Using VASP 6.6.1 and the SCAN method, we computed the volume per atom, Young's modulus and density for 19 crystals of two elements, and the table gathers them in one place. One column is different in kind: the mean atomic mass is simply worked out from the formula of each crystal.

```
crystal    structure  mean atomic mass (u)  volume per atom (Å³)  Young's modulus (GPa)  density (g/cm³)
KI         rock salt                    83                 43.96                     18              3.1
PbTe       rock salt                   167                 34.32                     67              8.1
InSe       rock salt                    97                 25.14                     42              6.4
CdSe       rock salt                    96                 22.93                     92              6.9
GaAs     zinc blende                    72                 22.74                     97              5.3
InS        rock salt                    73                 22.23                     35              5.5
CaPd       CsCl type                    73                 21.37                     49              5.7
CdAg       CsCl type                   110                 18.47                     50              9.9
MgAg       CsCl type                    66                 17.52                     96              6.3
ZrRu       CsCl type                    96                 17.27                    244              9.2
MgAu3     Cu3Au type                   154                 16.72                     66             15.3
GaAu3     Cu3Au type                   165                 16.69                      8             16.4
AlPd       CsCl type                    67                 13.94                    175              7.9
CaF2        fluorite                    26                 13.26                    117              3.3
CuPd       CsCl type                    85                 13.04                    147             10.8
CoSi2       fluorite                    38                 12.40                    171              5.1
HfO2        P4_2/mnm                    70                 12.26                    296              9.5
TaC        rock salt                    96                 10.98                    568             14.6
LiF        rock salt                    13                  7.84                    148              2.7
```

No crystal here exceeds TaC in Young's modulus, which reaches 568 GPa, and none falls below GaAu3, at 8 GPa. The Young's modulus and the volume per atom are broadly linked in an inverse way, in that crystals with a higher Young's modulus mostly show a smaller volume per atom.

Compare CdSe and GaAu3: the Young's modulus is higher for CdSe (92 GPa, against 8 GPa), while the volume per atom is larger (22.93 Å³, against 16.69 Å³). The crystals PbTe and MgAu3 have nearly the same Young's modulus, 67 GPa and 66 GPa, yet their volume per atom differs clearly: 34.32 Å³ against 16.72 Å³.